Data memo: surface energy and mean nearest-neighbour distance of films with (11-20) faces that contain arsenic

This table collects surface energy and mean nearest-neighbour distance for 11 films with (11-20) faces that contain arsenic, all obtained from PET-OMat-S calculations in UPET.

| crystal | crystal structure | film | surface energy (J/m²) | mean nearest-neighbour distance (Å) |
|---|---|---|---|---|
| GaAs(11-20) | wurtzite | 4.0 Å | 0.414 | 2.426 |
| HgGeAsN(11-20) | P3m1 | 3.9 Å | 0.230 | 2.029 |
| In2AsN(11-20) | P3m1 | 5.8 Å | 0.375 | 2.264 |
| BeGeAs2(11-20) | R3m | 7.7 Å | 0.706 | 2.290 |
| ZnGeAsP(11-20) | R3m | 8.0 Å | 0.435 | 2.385 |
| In2AsP(11-20) | P3m1 | 8.6 Å | 0.435 | 2.579 |
| Ga2AsN(11-20) | P3m1 | 7.3 Å | 0.021 | 2.051 |
| Al5Sb4As(11-20) | R3m | 6.4 Å | 0.555 | 2.619 |
| CuGeAsSe(11-20) | R3m | 7.9 Å | 0.456 | 2.404 |
| TaAs(11-20) | WC type | 6.8 Å | 1.776 | 2.590 |
| TiInAs2(11-20) | P3m1 | 6.3 Å | 0.394 | 2.556 |

The mean nearest-neighbour distance ranges from 2.029 Å for HgGeAsN(11-20) to 2.619 Å for Al5Sb4As(11-20). The surface energy and the mean nearest-neighbour distance tend to rise together. Where the surface energy is higher, the mean nearest-neighbour distance is mostly larger. Compare BeGeAs2(11-20) and TiInAs2(11-20). The surface energy is 0.706 J/m² for BeGeAs2(11-20) and 0.394 J/m² for TiInAs2(11-20), and the mean nearest-neighbour distance is 2.290 Å for BeGeAs2(11-20) and 2.556 Å for TiInAs2(11-20). The crystal with the higher surface energy thus has the smaller mean nearest-neighbour distance, against the tendency.